For 11 crystals that contain aluminium, the effective electron mass and band gap were calculated with optB86b-vdW using VASP, and the results are collected in the table below. Structural relaxation was carried out separately, using PBEsol, before the properties were calculated.

| crystal | electron mass (mₑ) | band gap (eV) |
|---|---|---|
| YScAlN3 (I4mm) | 0.205 | 0.36 |
| La2ScAlO6 (P4/mmm) | 0.636 | 2.97 |
| Al4GaInN6 (Cm) | 0.274 | 2.37 |
| Al2GaInO6 (Cm) | 0.309 | 2.80 |
| LaScAl2O6 (I-42m) | 1.372 | 3.12 |
| AlInO3 (R-3c) | 0.291 | 2.25 |
| AlInS3 (R-3c) | 0.132 | 1.32 |
| LaLuAl2O6 (I-42m) | 0.727 | 3.91 |
| LaYAl2O6 (I-42m) | 0.657 | 3.71 |
| BaHfAl2O6 (I-42m) | 1.691 | 3.43 |
| InAlN2 (R3m) | 0.138 | 0.89 |

BaHfAl2O6 tops the table for effective electron mass with 1.691 mₑ, while AlInS3 comes last with 0.132 mₑ. Sorting the table by effective electron mass shows the band gap generally increasing as well, with some exceptions.

For YScAlN3 and AlInS3 the pattern is reversed: YScAlN3 has the larger effective electron mass (0.205 mₑ vs 0.132 mₑ) but the smaller band gap (0.36 eV vs 1.32 eV). The 5 crystals that contain indium have a mean effective electron mass of 0.229 mₑ, compared with 0.881 mₑ for the rest.